### Calculated defect formation energy, gap between filled and empty levels and outward shift of the neighbours of point defects in crystals that contain oxygen

The table below lists the defect formation energy, gap between filled and empty levels and outward shift of the neighbours of 12 point defects in crystals that contain oxygen, all calculated with PBEsol in VASP.

| crystal | crystal structure | defect | defect formation energy (eV) | gap between filled and empty levels (eV) | mean outward shift of neighbours (Å) |
|---|---|---|---|---|---|
| TeSO6 | R-3 | S vacancy, cell of 31 atoms | 10.655 | 0.0 | 0.034 |
| ScGa2InO6 | P-3m1 | Ga vacancy, cell of 29 atoms | 9.550 | 0.0 | 0.120 |
| AlGa2InO6 | R3 | In-on-Ga antisite (site 1 of 2), cell of 40 atoms | 1.336 | 2.6 | 0.117 |
| LuScAlInO6 | R3 | In-on-Al antisite, cell of 40 atoms | 3.949 | 3.3 | 0.173 |
| ZrHfTiGeO8 | I-4 | O vacancy (next to 1 Ge), cell of 23 atoms | 3.984 | 2.1 | -0.322 |
| Co3O4 | Fd-3m | O vacancy, cell of 27 atoms | 3.591 | 0.0 | -0.081 |
| SiO2 | P6_322 | O vacancy (site 1 of 2), cell of 35 atoms | 0.850 | 5.3 | -0.315 |
| SnSiO4 | Cmmm | O vacancy (4-fold site), +1.5% biaxial strain in the (010) plane, cell of 23 atoms | 3.783 | 2.0 | -0.212 |
| Hf3SnO8 | Immm | O vacancy (site 3 of 3), cell of 23 atoms | 4.901 | 2.0 | -0.128 |
| MgZn2O3 | P31m | O vacancy (next to 4 Zn), cell of 35 atoms | 3.883 | 2.1 | -0.207 |
| Mg2ZnO3 | Immm | Zn vacancy, +1.5% biaxial strain in the (001) plane, cell of 29 atoms | 4.879 | 0.0 | 0.130 |
| ZrHfTi2O8 | P2 | Zr-on-Ti antisite (site 2 of 2), cell of 24 atoms | -1.115 | 3.1 | 0.094 |

As a rule of thumb, a larger gap between filled and empty levels goes with a lower defect formation energy in this table, with some exceptions. The O vacancy in ZrHfTiGeO8 and the O vacancy in Co3O4 go against this. Although the O vacancy in ZrHfTiGeO8 has the larger gap between filled and empty levels of the two (2.1 eV and 0.0 eV), its defect formation energy of 3.984 eV is higher than the 3.591 eV of the O vacancy in Co3O4. The defect formation energy ranges from -1.115 eV for the Zr-on-Ti antisite in ZrHfTi2O8 up to 10.655 eV for the S vacancy in TeSO6. The energies below are for neutral defects, with atoms exchanged with the pure elements.